A look at crystals that contain tin through their formation energy and bulk modulus

What follows is a table of 9 crystals that contain tin. For each, the formation energy and bulk modulus come from calculations with PBEsol, carried out in GPAW 26.7.0.

| crystal | formation energy (eV/atom) | bulk modulus (GPa) |
|---|---|---|
| GeSn (P-3m1) | 0.12 | 50.19 |
| Mg8SiSn3 (Pm-3m) | −0.19 | 46.87 |
| SiSn (Imm2) | 0.15 | 60.91 |
| MgZnSn (half-Heusler) | −0.12 | 56.18 |
| SrAlSnH (P3m1) | −0.49 | 44.35 |
| SiSn (rock salt) | 0.27 | 74.49 |
| Zn3SnTe4 (Pm-3m) | −0.16 | 57.96 |
| InCuSn2P4 (I-4) | −0.12 | 74.40 |
| Si3GeSn2 (I-4m2) | 0.13 | 67.26 |

No crystal here exceeds SiSn (rock salt) in bulk modulus, which reaches 74.49 GPa, and none falls below SrAlSnH, at 44.35 GPa. There is a general tendency in the table for a higher formation energy to go along with a higher bulk modulus. Compare GeSn and Zn3SnTe4: the formation energy is higher for GeSn (0.12 eV/atom, against −0.16 eV/atom), while the bulk modulus is lower (50.19 GPa, against 57.96 GPa). Another case of this kind involves SiSn (Imm2) and InCuSn2P4. With a higher formation energy of 0.15 eV/atom against −0.12 eV/atom for InCuSn2P4, SiSn (Imm2) might be expected to follow the tendency, yet its bulk modulus of 60.91 GPa is lower than the 74.40 GPa found for InCuSn2P4.